# Computed maximum shift of a host atom, density of states near the Fermi level and outward shift of the neighbours across point defects in crystals that contain tungsten

Calculations with GFN1-xTB in tblite gave the maximum shift of a host atom, density of states near the Fermi level and outward shift of the neighbours shown here. The set covers 9 point defects in crystals that contain tungsten.

| crystal | crystal structure | defect | max. shift of a host atom (Å) | DOS within 0.4 eV of the Fermi level (states/eV per atom) | mean outward shift of neighbours (Å) |
|---|---|---|---|---|---|
| NbWMo2S8 | Pmm2 | S vacancy (site 4 of 4), cell of 23 atoms | 0.326 | 0.20 | −0.2 |
| NbW3SeS7 | Pm | S vacancy (site 1 of 7), cell of 23 atoms | 0.300 | 0.22 | −0.2 |
| NbW3S8 | Pmm2 | S vacancy (site 2 of 4), cell of 23 atoms | 0.195 | 0.19 | −0.1 |
| NbW2Se3S3 | – | W vacancy (site 2 of 2), sheet, cell of 26 atoms | 0.429 | 0.54 | −0.1 |
| NbW2MoS8 | P3m1 | S vacancy (site 8 of 8), cell of 35 atoms | 0.144 | 0.31 | −0.1 |
| NbWS4 | – | S vacancy (next to 2 Nb and 1 W), sheet, cell of 35 atoms | 0.233 | 0.51 | −0.1 |
| NbWSe2S2 | – | Se-on-S antisite (next to 1 Nb and 2 W), sheet, cell of 36 atoms | 0.037 | 0.57 | 0.0 |
| NbWSeS3 | – | Nb vacancy, sheet, cell of 35 atoms | 0.144 | 0.56 | 0.0 |
| NbW2S6 | – | S-on-W antisite (site 1 of 2), sheet, cell of 27 atoms | 0.118 | 0.50 | 0.0 |

A higher density of states near the Fermi level usually goes with a larger outward shift of the neighbours in this table. The trend fails for the S vacancy in NbW3SeS7 against the S vacancy in NbW3S8. Density of states near the Fermi level: 0.22 states/eV per atom and 0.19 states/eV per atom. Outward shift of the neighbours: −0.2 Å and −0.1 Å. The outward shift of the neighbours of the S vacancy in NbW3SeS7 is smaller despite the higher density of states near the Fermi level. The density of states near the Fermi level is highest for the Se-on-S antisite in NbWSe2S2 and lowest for the S vacancy in NbW3S8. The two values are 0.57 states/eV per atom and 0.19 states/eV per atom.